Using FLEUR with WC, we calculated the minimum direct gap and effective electron mass of 13 crystals of two elements. The table summarizes the values. Structural relaxation was done in advance with r2SCAN, and these calculations start from the relaxed structures. No calculation was needed for the mean atomic mass, since it follows from the formula.

```
crystal            mean atomic mass (u)  minimum direct gap (eV)  electron mass (mₑ)
HfO2 (P4_2/nmc)                   70.16                    4.667                0.87
ZrO2 (P4_2/nmc)                   41.07                    4.101                0.78
BiCl3 (P6_3/m)                    78.83                    3.104                0.72
TiO2 (P4_2/nmc)                   26.62                    2.525                0.72
CsF (rock salt)                   75.95                    5.745                0.41
BN (zinc blende)                  12.41                    8.816                0.38
BSb (zinc blende)                 66.28                    2.544                0.31
BAs (zinc blende)                 42.87                    3.255                0.29
SnO2 (rutile)                     50.24                    0.930                0.18
K3P (Fm-3m)                       37.07                    0.969                0.15
SnO2 (P4_2/nmc)                   50.24                    1.137                0.15
K3Sb (Fm-3m)                      59.76                    0.765                0.11
InP (wurtzite)                    72.90                    0.525                0.04
```

In most cases, a larger minimum direct gap goes together with a larger effective electron mass. Comparing BN with ZrO2 shows an exception. The minimum direct gap of BN is larger (8.816 eV against 4.101 eV), while its effective electron mass is smaller (0.38 mₑ against 0.78 mₑ).